Volume per atom and density: crystals that contain thallium

This table holds calculated volume per atom and density for 11 crystals that contain thallium. The method is PBE, and the program is VASP. The mean atomic mass is not a calculated result. It follows from the formula.

| crystal | structure | volume per atom (Å³) | density (g/cm³) | mean atomic mass (u) |
|---|---|---|---|---|
| Mg4TlF3 | Pm-3m | 17.70 | 4.2 | 44.82 |
| Be3Tl | P6/mmm | 14.26 | 6.7 | 57.85 |
| AlTlS3 | P3m1 | 23.06 | 4.7 | 65.51 |
| Tl2B6Te | Fm-3m | 15.99 | 6.9 | 66.80 |
| LaTlCl4 | P-1 | 31.80 | 4.2 | 80.85 |
| Tl2Cu2GeTe | P-3m1 | 26.28 | 7.8 | 122.68 |
| TlRh2 | cubic Laves | 17.74 | 12.8 | 136.73 |
| TlGe | P4/nmm | 28.26 | 8.1 | 138.50 |
| TlMo | rock salt | 21.93 | 11.4 | 150.16 |
| YTl2 | cubic Laves | 28.27 | 9.7 | 165.89 |
| Tl4Te | P-43m | 41.87 | 7.5 | 189.02 |

The volume per atom ranges from 14.26 Å³ for Be3Tl up to 41.87 Å³ for Tl4Te. Crystals with a higher mean atomic mass mostly have a larger volume per atom too. TlMo and LaTlCl4 go against this. TlMo has the higher mean atomic mass, 150.16 u to 80.85 u, while its volume per atom of 21.93 Å³ is smaller than the 31.80 Å³ of LaTlCl4.